## A table of surface energy and mean nearest-neighbour distance for films with (11-20) faces that contain sulfur

Below are the surface energy and mean nearest-neighbour distance of 10 films with (11-20) faces that contain sulfur. None of these numbers comes from experiment. They were all calculated in UPET 0.3.1 at the PET-MAD-S 1.6 level.

```
crystal	crystal structure	film	surface energy (J/m²)	mean nearest-neighbour distance (Å)
CaMgS2(11-20)	R-3m	7.7 Å	0.93	2.5222
Cd5Te2SeS2(11-20)	R3m	6.5 Å	0.34	2.5775
CdPbSeS(11-20)	R3m	4.0 Å	0.17	2.6021
Zn4CdSeS4(11-20)	R3m	7.8 Å	0.45	2.3129
NaS(11-20)	P6_3/mmc	4.5 Å	0.44	2.4262
Mg2ZnS3(11-20)	P-3m1	7.3 Å	0.79	2.3659
Hg3TeS2(11-20)	P3m1	8.8 Å	0.14	2.5442
Zn2TeS(11-20)	P3m1	8.1 Å	0.24	2.3636
Pb2SeS(11-20)	R-3m	6.4 Å	0.61	2.7984
Cd2SeS(11-20)	R-3m	4.0 Å	0.45	2.5171
```

In this set, CaMgS2(11-20) has the highest surface energy: 0.93 J/m². Hg3TeS2(11-20) lies at the other end, with 0.14 J/m². In this table, knowing the mean nearest-neighbour distance of a crystal tells you little about its surface energy. The two are not clearly linked. The mean surface energy is 0.24 J/m² for the 3 crystals that contain tellurium. It is 0.55 J/m² for the others in the table.